Young's modulus, volume per atom and Debye temperature of crystals that contain tin from calculation

The Young's modulus, volume per atom and Debye temperature shown in the table for 13 crystals that contain tin are not measured but computed, using PET-OMAD-S as implemented in UPET 0.3.1.

| crystal | Young's modulus (GPa) | volume per atom (Å³) | elastic Debye temperature (K) |
|---|---|---|---|
| Si5Ge7Sn2 (Imm2) | 93 | 23.055 | 330.7 |
| MgSnPbSe3 (P3m1) | 65 | 25.035 | 223.9 |
| AlSn2N (P6_3/mmc) | 63 | 18.163 | 245.2 |
| SnPb4TeSe4 (R3m) | 59 | 28.954 | 183.6 |
| Cu2HgSnTeSeS2 (Cm) | 52 | 23.630 | 202.6 |
| SiGe4Sn3 (P-43m) | 64 | 26.508 | 241.2 |
| WMo2Sn6 (C222) | 178 | 19.087 | 318.3 |
| Si9Sn (R3m) | 104 | 21.279 | 448.1 |
| SiSn (NiAs type) | 63 | 22.142 | 245.8 |
| Mg6SiGeSn (Imm2) | 78 | 22.619 | 380.5 |
| SnPbTe2 (P4/mmm) | 54 | 32.317 | 175.0 |
| WSnO5 (Pmc2_1) | 67 | 15.822 | 294.7 |
| MgAl4SnN6 (Cm) | 235 | 11.509 | 703.3 |

MgAl4SnN6 stands out with a Debye temperature of 703.3 K, the highest in the table, while the Debye temperature of SnPbTe2, at 175.0 K, is the lowest. On the whole, the Debye temperature and the Young's modulus rise together: where the Debye temperature is higher, the Young's modulus is mostly higher too, with some exceptions. SiSn and MgSnPbSe3 run against this tendency. SiSn has the higher Debye temperature (245.8 K against 223.9 K), while its Young's modulus of 63 GPa is lower than the 65 GPa of MgSnPbSe3.